Crystals that contain carbon: density of states near the Fermi level and Fermi velocity

For 8 crystals that contain carbon, this entry gives density of states near the Fermi level and Fermi velocity as obtained from TPSS calculations in VASP 6.6.1. The crystal structures had been relaxed with r2SCAN before these calculations.

| crystal | structure | DOS within 0.2 eV of the Fermi level (states/eV per atom) | mean Fermi velocity (×10⁵ m/s) |
|---|---|---|---|
| ZrHfCN | R3m | 0.242 | 8.535 |
| Ti2CN | R-3m | 0.328 | 6.010 |
| ZrNbCN | R3m | 0.335 | 6.622 |
| HfTiSiC | R3m | 0.410 | 4.743 |
| TiVC2 | R-3m | 0.414 | 4.134 |
| HfVSiC | R3m | 0.605 | 3.162 |
| HfTaSiC | R3m | 0.641 | 3.973 |
| TiTaC | P3m1 | 0.963 | 2.711 |

- The density of states near the Fermi level and the Fermi velocity mostly move in opposite directions in this table.
- Against the trend, ZrNbCN combines a higher density of states near the Fermi level than Ti2CN (0.335 states/eV per atom versus 0.328 states/eV per atom) with a higher Fermi velocity (6.622 ×10⁵ m/s versus 6.010 ×10⁵ m/s).
- Between ZrHfCN, at 0.242 states/eV per atom, and TiTaC, at 0.963 states/eV per atom, lie all other densities of states near the Fermi level of the table.
- A mean density of states near the Fermi level of 0.302 states/eV per atom holds for the 3 crystals that contain nitrogen. For the remaining crystals it is 0.607 states/eV per atom.

Calculations of this kind do not show whether all of these crystals can be made, and some exist only on paper.